This section reports calculated values of the Debye temperature, estimated Vickers hardness and formation energy for 8 crystals that contain arsenic. All calculations were carried out in UPET at the PET-MAD-S 1.6 level.

| crystal | structure | elastic Debye temperature (K) | estimated Vickers hardness (GPa) | formation energy (eV/atom) |
|---|---|---|---|---|
| Ga6As5N | P31m | 354.6 | 7.1 | −0.371 |
| Al2Ga4In2As5N3 | Pm | 364.0 | 7.0 | −0.309 |
| Al4GaAs2P3 | Imm2 | 439.1 | 6.7 | −0.643 |
| Al7Ga2As6P3 | Cm | 400.2 | 6.3 | −0.605 |
| GaAl3As4 | Pm | 363.3 | 6.0 | −0.562 |
| Ga2InSbAsP | Pmm2 | 281.2 | 4.9 | −0.322 |
| Al4Ga2Sb5As | Cm | 276.5 | 4.5 | −0.284 |
| AlIn3SbAsP2 | Ima2 | 264.1 | 4.1 | −0.359 |

In general, the estimated Vickers hardness is higher where the Debye temperature is higher. Against this tendency, Al7Ga2As6P3 has a higher Debye temperature than Ga6As5N (400.2 K and 354.6 K) but a lower estimated Vickers hardness (6.3 GPa and 7.1 GPa). For the rest of the table the mean Debye temperature is 384.2 K, whereas for the 3 crystals that contain antimony it is 273.9 K. The crystals Al4GaAs2P3 and AlIn3SbAsP2 mark the two ends of the range in Debye temperature, with 439.1 K and 264.1 K, respectively.